## Elastic constant C44, elastic constant C33 and elastic constant C13 of crystals of three elements

The table below gives the elastic constant C44, elastic constant C33 and elastic constant C13 for 8 crystals of three elements, all of them calculated with optB88-vdW in VASP 6.6.1.

| crystal | structure | C44 (GPa) | C33 (GPa) | C13 (GPa) |
|---|---|---|---|---|
| Pb2TeSe | R-3m | 42.5 | 65.66 | 36 |
| Sn2TeSe | R-3m | 44.8 | 67.81 | 35 |
| Pb3SeS2 | P-3m1 | 47.0 | 79.94 | 43 |
| AuPd2Sn | P4/mmm | 49.0 | 153.97 | 136 |
| CuPd2Sn | P4/mmm | 50.6 | 181.10 | 124 |
| GeCO4 | I-4 | 51.3 | 102.66 | 60 |
| GaBP2 | P-4m2 | 96.7 | 216.51 | 64 |
| WSiGe | I4mm | 153.2 | 384.59 | 91 |

The elastic constant C44 ranges from 42.5 GPa for Pb2TeSe to 153.2 GPa for WSiGe. The elastic constant C33 and the elastic constant C44 broadly go together in this table. A higher elastic constant C33 usually comes with a higher elastic constant C44. An exception is AuPd2Sn: its elastic constant C33 of 153.97 GPa is higher than that of GeCO4 (102.66 GPa), but its elastic constant C44 is lower, 49.0 GPa compared with 51.3 GPa. The mean elastic constant C44 is 44.8 GPa among the 3 crystals that contain selenium and 80.2 GPa among those that do not.